### Density and volume per atom: results for crystals that contain ruthenium

Here are the calculated density and volume per atom of 10 crystals that contain ruthenium. Method: MACE-MPA-0, run in MACE. Mean atomic masses come from the formulas, not from the calculations.

| crystal | mean atomic mass (u) | density (g/cm³) | volume per atom (Å³) |
|---|---|---|---|
| Ta2Co3RhRu2 (C2/m) | 105 | 12.850 | 13.6 |
| TiTaCo3Ru3 (P4mm) | 89 | 11.057 | 13.3 |
| Ir2RuWO8 (Pmmm) | 66 | 9.712 | 11.4 |
| TiRuPb4O8 (Cmmm) | 79 | 9.091 | 14.4 |
| Mn3In2Ru3C2 (Pmmm) | 72 | 8.987 | 13.3 |
| ZrRuSnPbO6 (R3m) | 61 | 7.266 | 14.0 |
| SrFeRuPbO6 (F-43m) | 55 | 7.179 | 12.7 |
| CaCu3Ru4O12 (Im-3) | 41 | 6.518 | 10.5 |
| SrRuO3 (P4/mbm) | 47 | 6.263 | 12.6 |
| Al2RuN3 (Pmmn) | 33 | 6.174 | 8.8 |

Across the table, the volume per atom ranges from 8.8 Å³ for Al2RuN3 to 14.4 Å³ for TiRuPb4O8. Crystals with a higher mean atomic mass mostly have a larger volume per atom as well.

Compare TiTaCo3Ru3 and ZrRuSnPbO6. TiTaCo3Ru3 has a higher mean atomic mass (89 u, against 61 u for ZrRuSnPbO6), but a smaller volume per atom (13.3 Å³, against 14.0 Å³). Of the crystals, 3 contain lead. Their mean volume per atom is 13.7 Å³, against 11.9 Å³ for the others.